## Calculated Debye temperature, mean nearest-neighbour distance and longitudinal speed of sound for crystals of space group Imm2 that contain oxygen

This table covers 9 crystals of space group Imm2 that contain oxygen. For each, the Debye temperature, mean nearest-neighbour distance and longitudinal speed of sound were computed with PBEsol. The unnamed code was used.

```
crystal	elastic Debye temperature (K)	mean nearest-neighbour distance (Å)	longitudinal speed of sound (km/s)
CsRbO2	129	2.167	2.7
CsRb5O6	184	2.144	3.2
MgZn4S4O	365	2.185	5.6
NaLi3Cu4O4	386	1.889	5.0
MgZn4O5	414	1.967	6.1
SiGeSnPbO8	541	1.871	6.8
LuYAl2O6	594	1.948	7.0
MgZnAl2Ga2O8	659	1.937	7.9
TiSiGeSnO8	724	1.856	8.5
```

The longitudinal speed of sound ranges from 2.7 km/s for CsRbO2 to 8.5 km/s for TiSiGeSnO8. The Debye temperature and the longitudinal speed of sound tend to rise together. A higher Debye temperature is mostly found with a higher longitudinal speed of sound. Against this tendency, the longitudinal speed of sound of NaLi3Cu4O4 (5.0 km/s) is lower than that of MgZn4S4O (5.6 km/s), although NaLi3Cu4O4 has a higher Debye temperature (386 K against 365 K).